### Band gap and effective electron mass calculated for crystals that contain selenium

VASP calculations at the r2SCAN+rVV10 level were carried out for 18 crystals that contain selenium, and the resulting band gap and effective electron mass are tabulated below. All crystal structures had first been relaxed with r2SCAN+D3(BJ) before the values were calculated.

```json
[
  {"crystal": "Hf2Se3S (Pm)", "band gap (eV)": 0.83, "electron mass (mₑ)": 0.49},
  {"crystal": "Pt2Sn2SeS7 (Cm)", "band gap (eV)": 1.21, "electron mass (mₑ)": 0.52},
  {"crystal": "BiSb3Te2Se4 (Cm)", "band gap (eV)": 0.64, "electron mass (mₑ)": 0.12},
  {"crystal": "Sn3Se5S (P31m)", "band gap (eV)": 1.02, "electron mass (mₑ)": 0.34},
  {"crystal": "Ga2SeS (C2/m)", "band gap (eV)": 1.65, "electron mass (mₑ)": 0.18},
  {"crystal": "Bi2As4Te8Se (Cm)", "band gap (eV)": 0.49, "electron mass (mₑ)": 0.09},
  {"crystal": "Bi2Sb2TeSe2S3 (Pm)", "band gap (eV)": 0.53, "electron mass (mₑ)": 0.17},
  {"crystal": "Al3Ga5Se8 (P3m1)", "band gap (eV)": 1.33, "electron mass (mₑ)": 0.56},
  {"crystal": "BiSbTe2Se (P2_1/m)", "band gap (eV)": 0.34, "electron mass (mₑ)": 0.10},
  {"crystal": "In4Se3S (Cm)", "band gap (eV)": 0.90, "electron mass (mₑ)": 0.13},
  {"crystal": "Sn3Se5S (Cm)", "band gap (eV)": 1.01, "electron mass (mₑ)": 0.34},
  {"crystal": "Mo3TeSeS4 (Cm)", "band gap (eV)": 0.92, "electron mass (mₑ)": 0.63},
  {"crystal": "Bi6Te7Se2 (C2/m)", "band gap (eV)": 0.73, "electron mass (mₑ)": 0.13},
  {"crystal": "WMo3Se2S6 (Pmm2)", "band gap (eV)": 0.93, "electron mass (mₑ)": 0.57},
  {"crystal": "GaInSe2 (P-3m1)", "band gap (eV)": 0.91, "electron mass (mₑ)": 0.13},
  {"crystal": "Ga6Te2Se3S (Cm)", "band gap (eV)": 1.17, "electron mass (mₑ)": 0.20},
  {"crystal": "GaIn3Se3S (P3m1)", "band gap (eV)": 0.91, "electron mass (mₑ)": 0.13},
  {"crystal": "In4Se3S (Pm)", "band gap (eV)": 0.88, "electron mass (mₑ)": 0.13}
]
```

The largest effective electron mass in the table is found for Mo3TeSeS4 (0.63 mₑ), the smallest for Bi2As4Te8Se (0.09 mₑ). Where the band gap is larger, the effective electron mass is, as a rule, larger too. An exception is formed by Ga2SeS and Mo3TeSeS4: the band gap of Ga2SeS (1.65 eV) is larger than that of Mo3TeSeS4 (0.92 eV), yet its effective electron mass (0.18 mₑ) is smaller than that of Mo3TeSeS4 (0.63 mₑ). The effective electron mass is 0.63 mₑ for Mo3TeSeS4 and 0.13 mₑ for GaIn3Se3S, a clear difference, even though the band gap is almost the same (0.92 eV and 0.91 eV).

Calculations of this kind do not show whether all of these crystals can be made. Some of them exist only on paper.